**Table of outward shift of the neighbours and maximum shift of a host atom for point defects in crystals that contain oxygen**

For 14 point defects in crystals that contain oxygen, the outward shift of the neighbours and maximum shift of a host atom were calculated with PBE using Quantum ESPRESSO, and the results are given below.

<table>
<tr><th>crystal</th><th>crystal structure</th><th>defect</th><th>mean outward shift of neighbours (Å)</th><th>max. shift of a host atom (Å)</th></tr>
<tr><td>HfWO4</td><td>P4/mmm</td><td>Hf-on-W antisite, cell of 24 atoms</td><td>0.034</td><td>0.0</td></tr>
<tr><td>Hf2TiGeO8</td><td>Cm</td><td>O vacancy (site 1 of 8), cell of 35 atoms</td><td>-0.030</td><td>0.1</td></tr>
<tr><td>ZrTiO4</td><td>I-4m2</td><td>Ti-on-Zr antisite, cell of 30 atoms</td><td>-0.101</td><td>0.1</td></tr>
<tr><td>Ba2ZrTiO6</td><td>Fm-3m</td><td>Zr vacancy, cell of 39 atoms</td><td>0.127</td><td>0.1</td></tr>
<tr><td>Sc2AsPO8</td><td>I-4m2</td><td>As-on-Sc antisite (site 2 of 2), cell of 36 atoms</td><td>0.034</td><td>0.1</td></tr>
<tr><td>GaInO3</td><td>R32</td><td>In-on-Ga antisite, cell of 40 atoms</td><td>0.111</td><td>0.2</td></tr>
<tr><td>Ca2Pt3O8</td><td>R-3m</td><td>Ca vacancy, cell of 25 atoms</td><td>0.102</td><td>0.2</td></tr>
<tr><td>BaSrTi2O6</td><td>P4/mmm</td><td>O vacancy (site 1 of 3), cell of 29 atoms</td><td>0.159</td><td>0.2</td></tr>
<tr><td>MgZnO2</td><td>R-3m</td><td>Mg vacancy, cell of 27 atoms</td><td>0.188</td><td>0.2</td></tr>
<tr><td>CaZrNb2O8</td><td>C2</td><td>O vacancy (site 3 of 4), cell of 23 atoms</td><td>-0.176</td><td>0.3</td></tr>
<tr><td>Ba2YCu3O7</td><td>Pmmm</td><td>Cu vacancy (site 1 of 2), cell of 25 atoms</td><td>0.108</td><td>0.3</td></tr>
<tr><td>MgZn2CdO4</td><td>P3m1</td><td>O vacancy (site 7 of 8), cell of 47 atoms</td><td>-0.186</td><td>0.3</td></tr>
<tr><td>YTaO4</td><td>P2/c</td><td>Ta-on-Y antisite, cell of 24 atoms</td><td>-0.046</td><td>0.3</td></tr>
<tr><td>Mn3Zn2O8</td><td>P6_3mc</td><td>O vacancy (next to 3 Mn and 1 Zn), cell of 25 atoms</td><td>0.169</td><td>0.5</td></tr>
</table>

No clear relation between the maximum shift of a host atom and the outward shift of the neighbours is seen in this table. The largest outward shift of the neighbours in the table is found for the Mg vacancy in MgZnO2 (0.188 Å), the smallest for the O vacancy in MgZn2CdO4 (-0.186 Å). Averaged over the 3 crystals that contain barium, the outward shift of the neighbours is 0.131 Å. For the other crystals the average is 0.009 Å.